### Worked example: elastic constant C13 and maximum zone-centre phonon frequency without LO shift of crystals of four elements

The table below lists the elastic constant C13 and maximum zone-centre phonon frequency without LO shift of 9 crystals of four elements. All values were calculated with PET-OMat-S in UPET.

```
crystal      structure  C13 (GPa)  max. phonon at Γ, no LO shift (cm⁻¹)
InAgAu4Sn6        P3m1         48                                   152
CoRhBiAs          P3m1        106                                   240
NiPdSiGe          Pmm2        104                                   275
Co2IrRuSi8         R3m        132                                   352
Ti2Al3RhRu4       P4mm        121                                   361
Hf2TiNb2N5         R3m        211                                   541
ScNi2RuO6           R3        123                                   691
Mn6Ga2CN        P4/mmm         87                                   711
ScGaB2O6           R-3         91                                  1193
```

From these values, no clear connection between elastic constant C13 and maximum zone-centre phonon frequency without LO shift can be drawn. For ScGaB2O6, the maximum zone-centre phonon frequency without LO shift is highest in the table, at 1193 cm⁻¹. For InAgAu4Sn6, it is lowest, at 152 cm⁻¹.